The volume per atom, minimum direct gap and density of 9 crystals that contain scandium were computed with PBE in VASP. The table collects the results.

| crystal | volume per atom (Å³) | minimum direct gap (eV) | density (g/cm³) |
|---|---|---|---|
| Sc2Al2InN5 (C2/m) | 10.652 | 1.604 | 5.12 |
| Sc2AlIn2N5 (R3m) | 11.535 | 2.016 | 6.00 |
| ScGa2InO6 (Cm) | 12.326 | 1.900 | 5.32 |
| Y2ScAlN4 (R-3m) | 12.353 | 1.309 | 5.14 |
| ScTaO4 (Cmc2_1) | 13.096 | 3.441 | 6.13 |
| BaSc2SnO6 (R3) | 13.777 | 2.973 | 5.33 |
| La2LuScO6 (Cm) | 15.806 | 3.362 | 6.24 |
| ScAgSe2 (R-3m) | 22.335 | 1.427 | 5.78 |
| Sc2TiS4Cl2 (I4/mmm) | 28.854 | 1.151 | 2.15 |

- The density is highest for La2LuScO6 and lowest for Sc2TiS4Cl2.
- Crystals with a larger minimum direct gap mostly have a higher density as well.
- An exception is ScGa2InO6. Its minimum direct gap is larger than that of ScAgSe2 (1.900 eV against 1.427 eV), but its density is lower: 5.32 g/cm³ against 5.78 g/cm³.